Results for crystals of space group P-1: volume per atom and density

The following values of volume per atom and density were obtained from MACE-MPA-0+D3(BJ) calculations in MACE for 11 crystals of space group P-1. The mean atomic mass is not a result of the calculations, but follows directly from the formula.

```
crystal    mean atomic mass (u)  volume per atom (Å³)  density (g/cm³)
LiBH8O7                     8.1                   7.9             1.71
NaMnO2                     27.5                  11.2             4.09
As3H5O10                   21.7                  10.7             3.35
TeI                       127.2                  37.9             5.58
H5C9SClO                   11.6                  11.8             1.63
ZrTiCl8                    42.3                  27.1             2.59
Al2Si4O11                  20.1                  13.2             2.54
HfTiGe2O8                  41.6                  10.5             6.61
LiMnO2                     23.5                   9.6             4.08
AsP2H5O10                  16.8                   9.9             2.81
NbBiO4                     61.0                  13.8             7.36
```

As a general tendency, the volume per atom is larger where the mean atomic mass is higher. One exception concerns HfTiGe2O8 and Al2Si4O11. The mean atomic mass is higher for HfTiGe2O8 (41.6 u) than for Al2Si4O11 (20.1 u), while the volume per atom of HfTiGe2O8, at 10.5 Å³, is smaller than that of Al2Si4O11, at 13.2 Å³. These calculations say nothing about whether each crystal can be made. Some of them exist only on paper.